The table lists 9 point defects in crystals that contain niobium. For each, the gap between filled and empty levels and maximum atomic spin moment come from HSE06@PBE calculations run in GPAW. The geometries come from a prior relaxation with r2SCAN.

| crystal | crystal structure | defect | gap between filled and empty levels (eV) | max. spin moment of an atom (μB) |
|---|---|---|---|---|
| LaNbO4 | I4_1/a | Nb interstitial, cell of 25 atoms | 1.2 | 0.37 |
| NbSbO4 | Pna2_1 | 12.5% Sn | 1.2 | 0.26 |
| NbInO4 | P2/c | In vacancy, cell of 23 atoms | 1.5 | 0.68 |
| Ta3NbN4O4 | Cm | Mo-doped, cell of 48 atoms | 1.5 | 0.72 |
| Y2TaNbO8 | C2 | Br-doped, cell of 24 atoms | 1.9 | 0.64 |
| La2TaNbO8 | P2 | La vacancy (site 2 of 2), cell of 23 atoms | 2.1 | 0.34 |
| KNbO3 | Amm2 | Nb vacancy, cell of 29 atoms | 2.8 | 0.24 |
| Nb2O5 | Pbam | F interstitial, cell of 29 atoms | 2.9 | 0.48 |
| YNbO4 | P2_1 | Nb vacancy, cell of 23 atoms | 3.0 | 0.37 |

For this set, the maximum atomic spin moment and the gap between filled and empty levels appear unrelated.